Using the unnamed code with PBEsol, we calculated the substitution energy, change in volume per atom, distance to the site's neighbours and density of states near the Fermi level of 6 point defects in crystals that contain platinum. The results are tabulated here.

| crystal | crystal structure | defect | substitution energy (eV) | change in volume (%) | mean distance to neighbours (Å) | DOS within 0.4 eV of the Fermi level (states/eV per atom) |
|---|---|---|---|---|---|---|
| Ti2PdPt9 | P4/mmm | Ag-doped, cell of 24 atoms | 0.975 | 0.525 | 2.79 | 0.7 |
| AlPt3 | I4/mcm | Ga-doped, cell of 32 atoms | 0.970 | 0.166 | 2.76 | 0.5 |
| Ba2SrPt3Sb3 | R32 | Sn-doped, cell of 36 atoms | 0.529 | -0.068 | 2.60 | 0.6 |
| PdPtSiGe | P2_1/m | Ga-doped, cell of 32 atoms | -0.538 | -0.291 | 2.66 | 0.3 |
| PdPtGe | Pm | Si-doped, cell of 27 atoms | -0.684 | -0.495 | 2.56 | 0.2 |
| InPt7 | Fm-3m | Ge-doped, cell of 32 atoms | 0.226 | -0.698 | 2.76 | 1.0 |

A larger distance to the site's neighbours mostly goes with a higher density of states near the Fermi level, though not in every case. An exception is Ag-doped Ti2PdPt9, whose distance to the site's neighbours of 2.79 Å exceeds that of Ge-doped InPt7 (2.76 Å), yet whose density of states near the Fermi level (0.7 states/eV per atom) is lower than that of Ge-doped InPt7 (1.0 states/eV per atom). Crystals that contain palladium (3 in total) have a mean density of states near the Fermi level of 0.4 states/eV per atom, against 0.7 states/eV per atom for the others. With 1.0 states/eV per atom, the density of states near the Fermi level of Ge-doped InPt7 is the highest in the set. At the other end, Si-doped PdPtGe has 0.2 states/eV per atom. The defects considered are neutral. Their energies are given for atoms exchanged with the pure elements.